**Calculated values of maximum shift of a host atom and outward shift of the neighbours across point defects in crystals that contain antimony**

The table below lists the calculated maximum shift of a host atom and outward shift of the neighbours of 17 point defects in crystals that contain antimony. All values were obtained with PET-MAD-S 1.6 in UPET.

| crystal | crystal structure | defect | max. shift of a host atom (Å) | mean outward shift of neighbours (Å) |
|---|---|---|---|---|
| InSbTe3 | – | Te vacancy (next to 3 In and 3 Sb), sheet, cell of 19 atoms | 0.247 | 0.04 |
| AlGa2InSb4 | R3m | Al-on-Ga antisite (site 1 of 2), cell of 32 atoms | 0.006 | 0.00 |
| MgAgSb | I-4m2 | Mg vacancy, +1.2% biaxial strain in the (001) plane, cell of 23 atoms | 0.096 | -0.10 |
| GaAlSb2 | Cm | Al-on-Ga antisite (site 1 of 3), cell of 36 atoms | 0.007 | 0.00 |
| Ga2In2SbAs3 | R3m | Ga-on-As antisite (next to 3 Ga and 1 In), cell of 32 atoms | 0.086 | -0.07 |
| Ga4In3Sb6As | Cm | As-on-Ga antisite (site 1 of 4), cell of 28 atoms | 0.119 | 0.07 |
| YSb | rock salt | Sb vacancy, cell of 31 atoms | 0.060 | 0.06 |
| In4SbAs2P | Amm2 | Sb-on-P antisite, cell of 32 atoms | 0.194 | 0.19 |
| GaBSb2 | P3m1 | B vacancy (site 1 of 2), cell of 31 atoms | 1.568 | -0.25 |
| Al5In2Sb6As | Cm | In-on-Sb antisite (site 5 of 6), cell of 28 atoms | 0.117 | -0.03 |
| Al3Ga4Sb7 | Cm | Sb vacancy (site 4 of 7), cell of 41 atoms | 0.806 | -0.05 |
| AlGa3InSb5 | Imm2 | Sb vacancy (site 3 of 5), cell of 29 atoms | 0.902 | 0.00 |
| Ga4In2Sb3P3 | Pmm2 | Sb-on-In antisite, cell of 24 atoms | 0.124 | 0.09 |
| SrCu2Sb2 | P4/nmm | Cu-on-Sb antisite (5-fold site), cell of 30 atoms | 0.320 | -0.23 |
| Ge2Sb2Se5 | – | Sb-on-Ge antisite, sheet, cell of 36 atoms | 0.470 | 0.08 |
| Al5Ga2Sb2As5 | R3m | Sb-on-Al antisite (site 3 of 5), cell of 42 atoms | 0.230 | 0.21 |
| AlInSbN | R3m | N vacancy, cell of 27 atoms | 0.661 | -0.66 |

Sorting the crystals by outward shift of the neighbours brings no visible order to their maximum shift of a host atom. Among these crystals, the B vacancy in GaBSb2 has the largest maximum shift of a host atom at 1.568 Å, while the Al-on-Ga antisite in AlGa2InSb4 has the smallest at 0.006 Å.